## Minimum direct gap and formation energy of crystals of space group Cm

The following table gathers 20 crystals of space group Cm. For each of them, the minimum direct gap and formation energy were obtained by calculation with PBE in CP2K.

| crystal | minimum direct gap (eV) | formation energy (eV/atom) |
|---|---|---|
| Sc2HfSiO7 | 4.5 | -3.30 |
| Sc2ZrSiO7 | 4.5 | -3.24 |
| Sc2TiSiO7 | 4.0 | -3.21 |
| La2LuY3O9 | 3.8 | -3.43 |
| LuAlO3 | 3.7 | -3.17 |
| Ba3SrBr4O2 | 3.4 | -2.48 |
| LaY2AlO6 | 2.8 | -3.18 |
| ScInO3 | 2.6 | -2.45 |
| AlGa2N3 | 2.3 | -0.81 |
| B4PN3 | 2.1 | -0.57 |
| YAlGa4N6 | 2.1 | -0.78 |
| Sc3GaIn2N6 | 1.6 | -0.90 |
| Al2GaInP4 | 1.5 | -0.46 |
| Zn6Al3GaO12 | 1.5 | -1.91 |
| InAlN2 | 1.1 | -0.57 |
| Zn5Cd3Se3S5 | 1.1 | -0.73 |
| ScGaIn2N4 | 0.9 | -0.47 |
| Ag4GeCS6 | 0.6 | -0.02 |
| CdSnO3 | 0.3 | -1.27 |
| LiSbSe2 | 0.2 | -0.61 |

The formation energy tends to run against the minimum direct gap. Crystals whose minimum direct gap is larger mostly show a lower formation energy, though not in every case. Exceptions exist, and B4PN3 and CdSnO3 provide one. Although B4PN3 has the larger minimum direct gap of the two, 2.1 eV against 0.3 eV, its formation energy of -0.57 eV/atom is higher than that of CdSnO3, -1.27 eV/atom.